The density of states near the Fermi level and defect formation energy given below for 9 point defects in crystals that contain tungsten were obtained from PBE calculations performed with VASP 6.6.1.

```
crystal  crystal structure                                                              defect  DOS within 0.4 eV of the Fermi level (states/eV per atom)  defect formation energy (eV)
TiAl6W                C2/m    Ti-on-Al antisite (next to 8 Al, 1 Ti and 3 W), cell of 24 atoms                                                       0.43                         0.775
WSi2                I4/mmm  W vacancy, +1% biaxial strain in the (001) plane, cell of 26 atoms                                                       0.18                         3.246
WMoN2                 Pmm2                                  Mo-on-W antisite, cell of 32 atoms                                                       0.54                        −0.503
HfWO4               P4/mmm                                         O vacancy, cell of 23 atoms                                                       0.38                         3.000
AlWBi                 I4mm                                        Al vacancy, cell of 26 atoms                                                       0.47                         0.927
WMo3N4               P-6m2                          N vacancy (next to 6 Mo), cell of 31 atoms                                                       0.43                         1.313
Nb3WSi8               Immm                          Nb vacancy (site 2 of 2), cell of 35 atoms                                                       0.41                         4.826
W3MoSi8               P2/m                           W vacancy (site 2 of 2), cell of 23 atoms                                                       0.12                         3.046
Hf3WC4                R-3m                          C vacancy (next to 6 Hf), cell of 31 atoms                                                       0.26                         1.608
```

There is a general tendency for the density of states near the Fermi level to decrease as the defect formation energy increases. The Nb vacancy in Nb3WSi8 and the W vacancy in W3MoSi8 depart from this trend: the Nb vacancy in Nb3WSi8 has the higher defect formation energy (4.826 eV against 3.046 eV), yet its density of states near the Fermi level is higher (0.41 states/eV per atom against 0.12 states/eV per atom). Of the crystals listed, 3 contain silicon. Their density of states near the Fermi level averages 0.24 states/eV per atom, whereas the remaining crystals average 0.42 states/eV per atom.